### Calculated electron affinity, ionisation energy and minimum direct gap of films that contain arsenic

Using VASP and LAK, we obtained the electron affinity, ionisation energy and minimum direct gap of 16 films that contain arsenic, listed in the table that follows. The geometries used throughout were relaxed beforehand with PBEsol, a different method from the one used for the properties.

| crystal | crystal structure | film | electron affinity (eV) | ionisation energy (eV) | minimum direct gap (eV) |
|---|---|---|---|---|---|
| AlGaSbAs(11-20) | P3m1 | 8.3 Å | 3.800 | 5.157 | 1.71 |
| Ga5As4P(11-20) | R3m | 6.0 Å | 4.712 | 5.333 | 0.90 |
| B3AsP2(110) | – | 10 Å, As at the surface | 4.540 | 5.494 | 2.19 |
| GaIn4SbAs4(11-20) | R3m | 8.6 Å | 3.757 | 5.079 | 1.32 |
| Al5Sb3As2(100) | I-4m2 | 4.2 Å | 3.574 | 5.242 | 1.69 |
| Al3BiAs2(100) | I-4m2 | 10.4 Å | 4.209 | 4.673 | 1.16 |
| NaAsF6(001) | – | 8 Å, F at the surface | 4.215 | 10.502 | 6.29 |
| In3Sb2As(100) | I-4m2 | 6.8 Å | 4.361 | 4.756 | 0.87 |
| In5SbAs4(11-20) | R3m | 8.7 Å | 3.820 | 5.074 | 1.25 |
| Al6SbAs2P3(100) | C2 | 18.0 Å | 4.233 | 5.575 | 1.34 |
| B3BiSbAs(11-20) | P3m1 | 7.3 Å | 4.243 | 4.751 | 0.88 |
| NaBeAs(11-20) | P6_3/mmc | 7.6 Å | 2.630 | 4.784 | 2.16 |
| Al3Sb2As(11-20) | P3m1 | 10.6 Å | 4.174 | 5.146 | 1.20 |
| BAs(110) | zinc blende | 13.5 Å | 4.604 | 5.354 | 1.99 |
| GaInAs2(100) | Pmn2_1 | 4.2 Å | 3.498 | 5.389 | 1.96 |
| Mg2AsCl(11-20) | R3m | 6.5 Å | 3.675 | 4.790 | 1.12 |

Broadly, where the ionisation energy is higher, the minimum direct gap is larger too. One exception is given by Ga5As4P(11-20) and NaBeAs(11-20): the ionisation energy is higher for Ga5As4P(11-20) (5.333 eV) than for NaBeAs(11-20) (4.784 eV), while the minimum direct gap is smaller for Ga5As4P(11-20) (0.90 eV) than for NaBeAs(11-20) (2.16 eV).